Here we collect density of states near the Fermi level, substitution energy and distance to the site's neighbours of 9 point defects in crystals that contain molybdenum, each value calculated with PBEsol using GPAW.

| crystal | crystal structure | defect | DOS within 0.4 eV of the Fermi level (states/eV per atom) | substitution energy (eV) | mean distance to neighbours (Å) |
|---|---|---|---|---|---|
| TiMo | CsCl type | Ta-doped, cell of 32 atoms | 1.44 | 0.255 | 2.77 |
| GaMo3 | Pm-3n | Ge-doped, cell of 32 atoms | 0.46 | -0.111 | 2.75 |
| MoSiGe | I4mm | Re-doped, cell of 27 atoms | 0.19 | 0.720 | 2.66 |
| ZrMo2 | cubic Laves | Ni-doped, cell of 24 atoms | 0.77 | 0.264 | 2.63 |
| AlMoB | Cmcm | Pb-doped, cell of 30 atoms | 0.26 | 3.121 | 2.55 |
| Mo5SiB2 | I4/mcm | P-doped, cell of 32 atoms | 0.64 | 0.335 | 2.42 |
| NbMoB4 | Pmmm | Cl-doped, cell of 24 atoms | 0.39 | 6.640 | 2.22 |
| MoB2 | R-3m | O-doped, cell of 24 atoms | 0.32 | 1.198 | 2.12 |
| MoSi4C5 | P3m1 | Sb-doped, cell of 40 atoms | 0.23 | 3.004 | 2.08 |

The substitution energy is highest for Cl-doped NbMoB4 (6.640 eV) and lowest for Ge-doped GaMo3 (-0.111 eV). The table shows the distance to the site's neighbours mostly running against the substitution energy: higher substitution energy, smaller distance to the site's neighbours. Compare Pb-doped AlMoB with O-doped MoB2: the substitution energy of Pb-doped AlMoB is higher (3.121 eV against 1.198 eV), and still its distance to the site's neighbours is larger, at 2.55 Å against 2.12 Å. The comparison of Cl-doped NbMoB4 with Sb-doped MoSi4C5 yields a further exception. Here Cl-doped NbMoB4 shows the higher substitution energy, 6.640 eV against 3.004 eV for Sb-doped MoSi4C5, and still its distance to the site's neighbours is larger, namely 2.22 Å rather than 2.08 Å. We treat the defects as neutral and take their energies for atoms exchanged with the pure elements.